Calculated longitudinal speed of sound, mean nearest-neighbour distance and Debye temperature for 9 crystals that contain germanium (SevenNet-l3i5, SevenNet). Caution: some of these crystals exist only on paper, and the calculations cannot tell which of them can be made.

```
crystal            longitudinal speed of sound (km/s)  mean nearest-neighbour distance (Å)  elastic Debye temperature (K)
ZnCu2GeTe4 (Aem2)                                3.40                                2.585                         180.52
Pd2SiGe (Pmn2_1)                                 4.64                                2.508                         255.95
Pd2Pt2SiGe (Pmmm)                                4.12                                2.491                         204.74
SiGe2 (Pmn2_1)                                   5.32                                2.429                         339.13
AlCo4Ge (P-6m2)                                  5.87                                2.368                         409.08
Ni4Si3Ge (R3)                                    5.45                                2.361                         306.13
SiGeSn2O8 (Pmmm)                                 7.70                                1.899                         645.93
SiGe2SnO8 (Pmmm)                                 8.11                                1.885                         705.21
SiGePb2O8 (C2/m)                                 5.71                                1.884                         462.51
```

Most crystals with a higher Debye temperature have a higher longitudinal speed of sound too, but the trend is not strict. The trend fails for SiGe2 and Ni4Si3Ge. Although the Debye temperature of SiGe2 is higher (339.13 K, against 306.13 K), its longitudinal speed of sound is lower, at 5.32 km/s against 5.45 km/s.